## Calculated band gaps of crystals of space group P4mm that contain oxygen

The table lists the band gaps of 8 crystals of space group P4mm that contain oxygen, calculated with LDA in PySCF. These calculations were performed on structures previously relaxed with rev-vdW-DF2. The mean atomic mass was not calculated but followed directly from the formula of each crystal.

| crystal | mean atomic mass (u) | band gap (eV) |
|---|---|---|
| CdCu2Ge3O6 | 46 | 0.000 |
| CaZnSnO3 | 45 | 0.000 |
| LiBiO2 | 62 | 1.428 |
| MgSnO2 | 44 | 1.563 |
| CdCu2Sn3O6 | 58 | 0.000 |
| LiPO2 | 17 | 0.392 |
| LiAsO2 | 28 | 1.240 |
| SnPbO2 | 89 | 0.600 |

No clear relation between the mean atomic mass and the band gap was found in this table. For the 3 crystals that contain lithium, the band gap averaged 1.020 eV. The other crystals averaged 0.433 eV.